## Crystals of two elements: estimated Vickers hardness and transverse speed of sound

The values in this table are estimated Vickers hardness and transverse speed of sound for 14 crystals of two elements, calculated in UPET 0.3.1 at the PET-MAD-S 1.6+D3(BJ) level.

| crystal | structure | estimated Vickers hardness (GPa) | transverse speed of sound (km/s) |
|---|---|---|---|
| InSb | wurtzite | 3 | 1.9 |
| GaSb | wurtzite | 5 | 2.4 |
| AlSb | zinc blende | 4 | 2.5 |
| InP | wurtzite | 4 | 2.5 |
| GaAs | wurtzite | 6 | 2.8 |
| Sn3N4 | P31c | 7 | 2.8 |
| GaP | wurtzite | 8 | 3.5 |
| Sn3N4 | Fd-3m | 16 | 3.7 |
| GeC | wurtzite | 22 | 5.0 |
| GeC | P6_3mc | 23 | 5.0 |
| GeC | zinc blende | 23 | 5.1 |
| AlN | wurtzite | 19 | 6.2 |
| SiC | zinc blende | 26 | 7.3 |
| BN | wurtzite | 58 | 10.4 |

The estimated Vickers hardness is highest for BN, with 58 GPa, and lowest for InSb, with 3 GPa. In most cases, a crystal whose estimated Vickers hardness is higher also has a transverse speed of sound that is higher. The trend does not hold everywhere. GeC (P6_3mc) has a higher estimated Vickers hardness than AlN (23 GPa vs. 19 GPa), and still its transverse speed of sound (5.0 km/s) is lower than that of AlN (6.2 km/s). Splitting the table helps here: the 3 crystals that contain antimony average 4 GPa in estimated Vickers hardness, the others 19 GPa. In GaP 8 GPa, GaAs 6 GPa, GaSb 5 GPa, where only one element moves down its group, the estimated Vickers hardness goes down at each step.